**Table of formation energy, maximum zone-centre phonon frequency without LO shift and band gap for crystals of space group P6_3/mmc**

For 7 crystals of space group P6_3/mmc I computed the formation energy, maximum zone-centre phonon frequency without LO shift and band gap using r2SCAN as implemented in GPAW. The values are collected below. The mean atomic mass is not a result of the calculations. It follows directly from the formula.

| crystal | formation energy (eV/atom) | mean atomic mass (u) | max. phonon at Γ, no LO shift (cm⁻¹) | band gap (eV) |
|---|---|---|---|---|
| SrInSn | -0.633 | 107 | 164 | 0.000 |
| SrGaSn | -0.635 | 92 | 199 | 0.000 |
| CaCuSb | -0.795 | 75 | 224 | 0.000 |
| CaGa2 | -0.586 | 60 | 241 | 0.000 |
| CaCuAs | -0.945 | 60 | 250 | 0.146 |
| Ti3Al | -0.308 | 43 | 323 | 0.000 |
| KZnP | -0.601 | 45 | 331 | 1.382 |

The highest maximum zone-centre phonon frequency without LO shift here belongs to KZnP, at 331 cm⁻¹. At the other end is SrInSn, with 164 cm⁻¹. There is a tendency for the maximum zone-centre phonon frequency without LO shift to be lower in crystals whose mean atomic mass is higher, but it does not hold for every pair. Compare KZnP with Ti3Al: the first has the higher mean atomic mass (45 u against 43 u) and still the higher maximum zone-centre phonon frequency without LO shift (331 cm⁻¹ against 323 cm⁻¹).